## Calculated density, linear thermal expansion coefficient at 300 K, volume per atom and shear modulus of crystals of space group Pm-3n

I calculated the density, linear thermal expansion coefficient at 300 K, volume per atom and shear modulus for 11 crystals of space group Pm-3n with PBEsol, using VASP, and list the results below.

\begin{tabular}{lrrrr}
\hline
crystal & density (g/cm³) & linear thermal expansion at 300 K (×10⁻⁶/K) & volume per atom (Å³) & shear modulus (GPa) \\
\hline
Hf3Ge & 13.1 & 10.1 & 19.29 & 49.88 \\
Ti3Sb & 6.4 & 9.6 & 17.11 & 28.10 \\
Zr3Sn & 7.5 & 9.1 & 21.60 & 42.73 \\
Zr3Au & 9.7 & 8.8 & 20.24 & 59.78 \\
V3Sn & 7.7 & 8.6 & 14.72 & 11.44 \\
V3Au & 10.5 & 7.8 & 13.89 & 76.16 \\
V3As & 7.4 & 7.4 & 12.78 & 116.68 \\
Mo3Ge & 10.1 & 6.3 & 14.81 & 129.29 \\
GaMo3 & 10.0 & 6.3 & 14.85 & 127.50 \\
AlMo3 & 8.8 & 5.8 & 14.92 & 130.43 \\
Nb3Os & 11.7 & 5.4 & 16.65 & 96.51 \\
\hline
\end{tabular}

As a rule, a larger linear thermal expansion coefficient at 300 K goes with a lower shear modulus here, with some exceptions. Hf3Ge and V3Sn go against this: Hf3Ge has the larger linear thermal expansion coefficient at 300 K of the two (10.1 ×10⁻⁶/K against 8.6 ×10⁻⁶/K), yet its shear modulus is higher (49.88 GPa against 11.44 GPa).